# Point defects in crystals that contain bismuth and their calculated change in volume per atom, maximum gap near the Fermi level and distance to the site's neighbours

Calculated values of the change in volume per atom, maximum gap near the Fermi level and distance to the site's neighbours for 8 point defects in crystals that contain bismuth are summarized below. The calculations used PBE+D3(BJ) as implemented in the unnamed plane-wave code.

```
crystal     crystal structure                      defect  change in volume (%)  max. gap near the Fermi level (eV)  mean distance to neighbours (Å)
BiSb3Te4S2                R3m   N-doped, cell of 30 atoms                 -1.89                                0.56                             2.28
BiSb3Te3S3                R3m  Sn-doped, cell of 30 atoms                 -0.52                                0.56                             2.80
BiI                       P-1  Br-doped, cell of 32 atoms                 -0.70                                0.49                             2.96
BiSbTeSe2                 R3m   I-doped, cell of 35 atoms                  1.42                                0.42                             3.16
Bi2Te3                   R-3m   P-doped, cell of 35 atoms                 -1.69                                0.29                             2.74
BiSb3Te5Se                R3m   N-doped, cell of 40 atoms                 -1.94                                0.29                             2.17
Bi2Se3                   R-3m                     8.33% P                 -2.35                                0.25                             2.74
BiSbTe2Se                  Cm  Mg-doped, cell of 30 atoms                 -2.15                                0.25                             2.94
```

Crystals with a larger change in volume per atom tend to have a larger maximum gap near the Fermi level as well, although the trend is not strict. Compared with N-doped BiSb3Te4S2, I-doped BiSbTeSe2 has a larger change in volume per atom (1.42 % versus -1.89 %) but a maximum gap near the Fermi level that is smaller (0.42 eV versus 0.56 eV), contrary to the general tendency. The values of the change in volume per atom span a range between Bi2Se3 with 8.33% P, at -2.35 %, and I-doped BiSbTeSe2, at 1.42 %.